Calculated with PBEsol in the unnamed plane-wave code, the outward shift of the neighbours, maximum shift of a host atom, maximum gap near the Fermi level and defect formation energy of 6 copper vacancies in crystals that contain oxygen are set out below.

```
crystal     crystal structure                                      defect  mean outward shift of neighbours (Å)  max. shift of a host atom (Å)  max. gap near the Fermi level (eV)  defect formation energy (eV)
Ga4InCu3O8               Pmm2  Cu vacancy (site 2 of 3), cell of 31 atoms                                  0.13                          0.588                               0.226                         0.374
Na2Cu2TeO6               C2/m                Cu vacancy, cell of 32 atoms                                  0.25                          0.376                               0.794                         1.530
InCu7O4                  C2/m  Cu vacancy (site 2 of 4), cell of 23 atoms                                  0.05                          0.119                               0.312                         0.389
GaInCu2O4                C2/m                Cu vacancy, cell of 31 atoms                                  0.02                          0.109                               0.704                         1.028
Ga3InCu4O8               P2/m  Cu vacancy (site 1 of 2), cell of 31 atoms                                  0.06                          0.087                               0.953                         1.136
Ti2AlCuO6                  R3                Cu vacancy, cell of 39 atoms                                  0.07                          0.082                               1.317                        -0.260
```

The maximum gap near the Fermi level ranges from 0.226 eV for the Cu vacancy in Ga4InCu3O8 to 1.317 eV for the Cu vacancy in Ti2AlCuO6. Crystals with a larger maximum shift of a host atom tend to have a smaller maximum gap near the Fermi level. Compare the Cu vacancy in Na2Cu2TeO6 with the Cu vacancy in InCu7O4: the maximum shift of a host atom is 0.376 Å for the Cu vacancy in Na2Cu2TeO6 and 0.119 Å for the Cu vacancy in InCu7O4, so larger for the Cu vacancy in Na2Cu2TeO6, whereas the maximum gap near the Fermi level of the Cu vacancy in Na2Cu2TeO6, 0.794 eV, is larger than that of the Cu vacancy in InCu7O4, 0.312 eV.

Only neutral defects are included, and their energies are stated relative to the pure elements as the source and sink of atoms.